### Calculated density of states near the Fermi level and substitution energy for point defects in crystals that contain thallium

This table lists the density of states near the Fermi level and substitution energy of 7 point defects in crystals that contain thallium, calculated with PBEsol in GPAW 26.7.0.

```
crystal	crystal structure	defect	DOS within 0.4 eV of the Fermi level (states/eV per atom)	substitution energy (eV)
Ca2LiTl	Heusler	Zn-doped, cell of 32 atoms	0.6	1.07
Tl2BiSb	P4/mmm	Se-doped, cell of 32 atoms	0.5	-0.12
LiTlNi2	P6_3/mmc	Ag-doped, cell of 24 atoms	0.7	0.74
Zr3Tl	Pm-3n	Bi-doped, cell of 32 atoms	1.0	-0.16
Li5Tl2	R-3m	In-doped, cell of 28 atoms	0.4	-0.06
SrTl	P4/mmm	Ba-doped, +2.4% biaxial strain in the (001) plane, cell of 32 atoms	0.6	0.07
TlNi2S2	I4/mmm	Sn-doped, cell of 25 atoms	0.8	1.41
```

Values of the density of states near the Fermi level lie between 0.4 states/eV per atom, for In-doped Li5Tl2, and 1.0 states/eV per atom, for Bi-doped Zr3Tl. These data do not suggest a clear dependence of the density of states near the Fermi level on the substitution energy.

The defects are neutral, and their energies are for atoms exchanged with the pure elements.